The table below lists the volume per atom and maximum zone-centre phonon frequency without LO shift of 14 crystals of space group P6_3/mmc that contain gold, all calculated with MACE-MPA-0 in MACE 0.3.16.

| crystal | volume per atom (Å³) | max. phonon at Γ, no LO shift (cm⁻¹) |
|---|---|---|
| RbAuTe2 | 33.47 | 128 |
| NaAuTe | 28.03 | 141 |
| NdAlAu | 22.75 | 256 |
| CaAuAs | 22.72 | 182 |
| CdAuSn | 22.54 | 121 |
| ScAuSn | 20.85 | 197 |
| InAu2 | 19.81 | 135 |
| MgAlAu2 | 18.24 | 269 |
| GaAu2 | 17.72 | 147 |
| LiAuGe | 17.00 | 311 |
| LuAuO2 | 15.77 | 663 |
| Li2AuP | 15.62 | 387 |
| InAuO2 | 15.57 | 561 |
| GaAuO2 | 12.64 | 583 |

The maximum zone-centre phonon frequency without LO shift spans from 121 cm⁻¹ for CdAuSn to 663 cm⁻¹ for LuAuO2. Crystals with a larger volume per atom mostly have a lower maximum zone-centre phonon frequency without LO shift. The tendency does not hold everywhere. Compare NdAlAu and InAu2: the volume per atom is 22.75 Å³ for NdAlAu and 19.81 Å³ for InAu2, while the maximum zone-centre phonon frequency without LO shift is 256 cm⁻¹ for NdAlAu and 135 cm⁻¹ for InAu2, so the maximum zone-centre phonon frequency without LO shift of NdAlAu is higher. The volume per atom is almost identical for LuAuO2 and Li2AuP, 15.77 Å³ against 15.62 Å³, yet their maximum zone-centre phonon frequencies without LO shift differ clearly, 663 cm⁻¹ against 387 cm⁻¹. Taking only the 3 crystals that contain oxygen, we get a mean maximum zone-centre phonon frequency without LO shift of 602 cm⁻¹. The other crystals give 207 cm⁻¹.